### Crystals of two elements: density and volume per atom

This table holds calculated density and volume per atom of 10 crystals of two elements. Method: SevenNet-l3i5, program: SevenNet 0.13.0. The mean atomic mass is not a calculated result. It follows from the formula.

```
crystal	structure	density (g/cm³)	mean atomic mass (u)	volume per atom (Å³)
Ru5Re	P-62m	13.6	115.3	14.11
PtSn	CsCl type	13.5	156.9	19.31
TiAu	Pmma	11.9	122.4	17.13
ZrRu	CsCl type	9.0	96.1	17.67
FeCo3	Cu3Au type	8.6	58.2	11.17
CoAs	NiAs type	8.0	66.9	13.81
V3As	Pm-3n	7.1	56.9	13.26
NbC	zinc blende	6.1	52.5	14.36
BaAl2	cubic Laves	4.0	63.8	26.19
SiO2	P3_221	2.5	20.0	13.41
```

- Density ranges from 2.5 g/cm³ for SiO2 to 13.6 g/cm³ for Ru5Re.
- Crystals with a higher density mostly have a higher mean atomic mass as well.
- The trend fails for V3As against BaAl2. Density: 7.1 g/cm³ and 4.0 g/cm³. Mean atomic mass: 56.9 u and 63.8 u. So V3As has the higher density, yet its mean atomic mass is lower.
- Density is mean atomic mass over volume per atom. For BaAl2 the mass is larger, but the volume, 26.19 Å³ against 13.26 Å³ for V3As, is larger still. So BaAl2 is less dense.